Using Quantum ESPRESSO 7.5 with PBEsol, we calculated the density of states near the Fermi level and defect formation energy of 9 strontium vacancies. The table summarises these values.

```
crystal    crystal structure                                        defect  DOS within 0.4 eV of the Fermi level (states/eV per atom)  defect formation energy (eV)
Sr2TiNbO6             P4/mmm                  Sr vacancy, cell of 29 atoms                                                        0.1                         3.526
Sr2TiTaO6             P4/mmm                  Sr vacancy, cell of 29 atoms                                                        0.1                         2.982
Sr2AsH                P4/mmm                  Sr vacancy, cell of 31 atoms                                                        0.2                         2.737
SrAg4SbAs                R3m                  Sr vacancy, cell of 27 atoms                                                        0.2                         3.308
KSrNbPO6               F-43m                  Sr vacancy, cell of 39 atoms                                                        0.3                         2.315
BaSrSi4                I-4m2                  Sr vacancy, cell of 29 atoms                                                        0.4                         3.774
SrScIr4                F-43m                  Sr vacancy, cell of 23 atoms                                                        0.8                         2.174
BaSr4                   R-3m  Sr vacancy (next to 12 Sr), cell of 34 atoms                                                        1.4                         1.100
Ba3Sr                  Fm-3m                  Sr vacancy, cell of 31 atoms                                                        1.5                         1.103
```

The 3 crystals that contain barium have a mean density of states near the Fermi level of 1.1 states/eV per atom, while the others have a mean of 0.3 states/eV per atom. Crystals with a higher defect formation energy mostly have a lower density of states near the Fermi level, although this is a tendency rather than a strict rule. Compare the Sr vacancy in BaSrSi4 with the Sr vacancy in Sr2TiTaO6. Although the defect formation energy of the Sr vacancy in BaSrSi4 (3.774 eV) is higher than that of the Sr vacancy in Sr2TiTaO6 (2.982 eV), the density of states near the Fermi level of the Sr vacancy in BaSrSi4 (0.4 states/eV per atom) is higher than that of the Sr vacancy in Sr2TiTaO6 (0.1 states/eV per atom).

All defects considered here are neutral. Their energies are given for atoms exchanged with the pure elements.